This table gives the maximum gap near the Fermi level and substitution energy of 9 silicon-doped crystals. All values were calculated with PBE using Quantum ESPRESSO 7.5.

```
crystal    crystal structure                      defect  max. gap near the Fermi level (eV)  substitution energy (eV)
Sc3AlN4                Pm-3m  Si-doped, cell of 32 atoms                                0.61                     7.931
ZrHfO4                  Cmmm  Si-doped, cell of 24 atoms                                3.08                     4.248
Al3InO6                   R3  Si-doped, cell of 40 atoms                                3.24                     3.138
MgAlGaO4                 R3m  Si-doped, cell of 28 atoms                                1.34                     2.990
ScAlN2                  C2/m  Si-doped, cell of 24 atoms                                1.17                     1.897
GaAlAs2                  R3m  Si-doped, cell of 28 atoms                                0.58                     1.440
AlInP2                   R3m  Si-doped, cell of 28 atoms                                1.41                     0.789
ScNiSb          half-Heusler  Si-doped, cell of 24 atoms                                0.28                     0.712
AlGaIn2O6              P-6m2  Si-doped, cell of 30 atoms                                1.46                    -0.901
```

The maximum gap near the Fermi level ranges from 0.28 eV for Si-doped ScNiSb to 3.24 eV for Si-doped Al3InO6. The substitution energy and the maximum gap near the Fermi level do not appear to be related in any clear way here. Averaged over the 4 crystals that contain oxygen, the maximum gap near the Fermi level is 2.28 eV. For the remaining crystals, the mean is 0.81 eV.

The defects are neutral, and their energies are for atoms exchanged with the pure elements.